## Table of maximum shift of a host atom, defect formation energy and outward shift of the neighbours for point defects in crystals that contain silicon

For 12 point defects in crystals that contain silicon, the maximum shift of a host atom, defect formation energy and outward shift of the neighbours were calculated with PET-OMat-S+D3(BJ), using UPET, and the results are collected in the table.

\begin{tabular}{lrrrrr}
\hline
crystal & crystal structure & defect & max. shift of a host atom (Å) & defect formation energy (eV) & mean outward shift of neighbours (Å) \\
\hline
Si4SnC5 & R3m & C vacancy (site 2 of 5), cell of 39 atoms & 0.1 & -0.5 & 0.0 \\
SiSe2 & P2\_1/c & Se vacancy (site 4 of 4), cell of 23 atoms & 0.5 & 1.3 & 0.0 \\
GeSiC2 & P-4m2 & Ge-on-Si antisite, cell of 32 atoms & 0.1 & 1.3 & 0.1 \\
ZrPtSi & Pnma & Si-on-Pt antisite, cell of 24 atoms & 0.2 & 1.8 & 0.0 \\
Si3N4 & P6\_3/m & N vacancy (site 1 of 2), cell of 41 atoms & 0.1 & 2.6 & -0.1 \\
K6Si2O7 & P2\_1/c & K vacancy (site 1 of 3), cell of 29 atoms & 0.5 & 3.2 & 0.1 \\
Si5GeN8 & Pm & N vacancy (site 1 of 8), cell of 27 atoms & 0.3 & 4.1 & -0.1 \\
Si9Ge3N16 & P1 & N vacancy (site 5 of 16), cell of 27 atoms & 0.1 & 4.3 & -0.1 \\
ZnSiN2 & R3m & N vacancy (next to 3 Si and 1 Zn), cell of 27 atoms & 0.2 & 4.5 & -0.1 \\
Si2GeN4 & Pm & N vacancy (site 2 of 8), cell of 27 atoms & 0.1 & 4.8 & -0.1 \\
MgZnSi2N4 & Pc & Mg vacancy, cell of 31 atoms & 0.2 & 6.6 & 0.1 \\
SiGeSnN4 & P2\_1/m & Ge vacancy, cell of 27 atoms & 0.2 & 9.1 & 0.0 \\
\hline
\end{tabular}

For this set of crystals, knowing the defect formation energy says little about the outward shift of the neighbours. Splitting the table into the 7 crystals that contain nitrogen and the rest gives mean defect formation energy values of 5.1 eV and 1.4 eV. The defect formation energy spans from -0.5 eV for the C vacancy in Si4SnC5 to 9.1 eV for the Ge vacancy in SiGeSnN4. The defects are neutral, and their energies are for atoms exchanged with the pure elements.